Calculated band gaps of crystals of space group P-4m2

These are calculated values, not measured ones: band gaps for 10 crystals of space group P-4m2, computed with PBE using Elk 10.4.9. The crystal structures were relaxed with PBEsol beforehand, and these calculations use those geometries. The calculations do not produce the mean atomic mass. It is taken from the formula.

```
crystal  mean atomic mass (u)  band gap (eV)
AlBN2                      16            3.1
TiSiC2                     25            0.4
Al4AsP3                    34            1.4
Si3Ge                      39            0.4
HfTiS4                     59            0.3
Ga2SbP                     73            0.2
CuAgI2                    106            1.1
In2SbAs                   107            0.0
HgCdSe2                   118            0.0
GeSn2Pb                   129            0.0
```

The mean atomic mass and the band gap tend to move in opposite directions in this table. CuAgI2 and HfTiS4 go against this: the mean atomic mass of CuAgI2 is higher (106 u against 59 u), yet its band gap is larger (1.1 eV against 0.3 eV).